Below you'll find 12 crystals that contain niobium with their minimum direct gap and volume per atom. These are calculated values. The method was HSE06, run in VASP 6.6.1.

```
crystal,structure,minimum direct gap (eV),volume per atom (Å³)
NbCu3Se4,I-42m,1.2,22.237
NbCu3S4,I-42m,1.5,19.099
Nb2Co2SiGe,P-4m2,2.0,14.617
BaScNbSnO6,R3m,3.3,13.865
Nb2MoO8,Cmm2,3.1,13.835
Ta3NbO10,Cm,3.4,13.714
KNbO3,cubic perovskite,3.6,12.611
Sr2NbAlO6,Fm-3m,4.6,11.739
Li3NbO4,I-42m,7.1,11.371
Mg2NbAlO6,Fm-3m,3.2,10.708
LiNbO3,R3c,5.2,10.507
Li3NbO4,I-43m,5.7,9.210
```

The largest volume per atom belongs to NbCu3Se4, with 22.237 Å³. The smallest belongs to Li3NbO4 (I-43m), with 9.210 Å³. Volume per atom and minimum direct gap mostly move in opposite directions. Where the volume per atom is larger, the minimum direct gap is usually smaller. Against this, KNbO3 has a larger volume per atom than Mg2NbAlO6 (12.611 Å³ against 10.708 Å³). Its minimum direct gap, 3.6 eV, is larger than that of Mg2NbAlO6, 3.2 eV. Split the table by whether the crystals contain oxygen. The 9 that do average 11.951 Å³ in volume per atom, the others 18.651 Å³. Calculations like these do not show whether all of these crystals can be made. Some of them exist only on paper.